Calculated bulk modulus, Young's modulus, density and lattice parameter a for crystals with the half-Heusler structure

This section reports calculated bulk modulus, Young's modulus, density and lattice parameter a for 12 crystals with the half-Heusler structure. All values come from MACE-MPA-0 calculations carried out in MACE 0.3.16.

| crystal | bulk modulus (GPa) | Young's modulus (GPa) | density (g/cm³) | a (Å) |
|---|---|---|---|---|
| TaPtSi | 248.9 | 54 | 12.7 | 5.958 |
| TaNiSi | 233.2 | 220 | 9.9 | 5.635 |
| TaFeSb | 226.4 | 186 | 11.6 | 5.906 |
| NiMoSi | 195.9 | 135 | 6.9 | 5.593 |
| VNiSi | 167.6 | 163 | 5.6 | 5.481 |
| ZrNiGe | 153.6 | 187 | 7.2 | 5.896 |
| HfNiGe | 151.4 | 191 | 10.2 | 5.857 |
| TiNiGe | 138.9 | 171 | 6.5 | 5.665 |
| ScNiAs | 134.8 | 175 | 6.0 | 5.820 |
| ScNiSb | 119.5 | 168 | 6.6 | 6.110 |
| ZnAlPd | 88.2 | 33 | 6.3 | 5.949 |
| LiTbSi | 67.7 | 101 | 5.2 | 6.261 |

Crystals with a higher bulk modulus tend, on the whole, to have a higher density as well. VNiSi and ScNiSb illustrate an exception: the bulk modulus of VNiSi (167.6 GPa) is higher than that of ScNiSb (119.5 GPa), but the density of VNiSi (5.6 g/cm³) is lower than that of ScNiSb (6.6 g/cm³). Along the series TiNiGe 138.9 GPa, ZrNiGe 153.6 GPa, HfNiGe 151.4 GPa, in which a single element is replaced by the one below it in the same group, the bulk modulus neither rises nor falls consistently.